### A table of density and mean nearest-neighbour distance for crystals that contain nitrogen

The table lists the calculated density and mean nearest-neighbour distance of 11 crystals that contain nitrogen, obtained at the LDA level with VASP.

| crystal | density (g/cm³) | mean nearest-neighbour distance (Å) |
|---|---|---|
| ZrNbCN (P4/mmm) | 7.741 | 2.233 |
| HfWCN (P31m) | 14.882 | 2.194 |
| AlIn2N3 (P-3m1) | 7.586 | 2.185 |
| Nb5MoN6 (P-6m2) | 8.761 | 2.169 |
| Ti2CN (R-3m) | 5.377 | 2.109 |
| Ti3Cr3C2N4 (P3m1) | 6.096 | 2.022 |
| V6CN2 (P-31m) | 6.274 | 1.965 |
| AlB3As3N (P3m1) | 4.693 | 1.939 |
| ScAl2N3 (Cm) | 3.444 | 1.905 |
| ZnGeN2 (Pna2_1) | 6.240 | 1.885 |
| SnH5CIBr2N2 (Pm) | 3.514 | 1.588 |

The density and the mean nearest-neighbour distance tended to go up together in this table. Not every pair followed this tendency. V6CN2 had the higher density (6.274 g/cm³ against 5.377 g/cm³ for Ti2CN), yet its mean nearest-neighbour distance was smaller: 1.965 Å against 2.109 Å. No crystal in the table exceeded the density of HfWCN, which came to 14.882 g/cm³, and none fell below the 3.444 g/cm³ of ScAl2N3.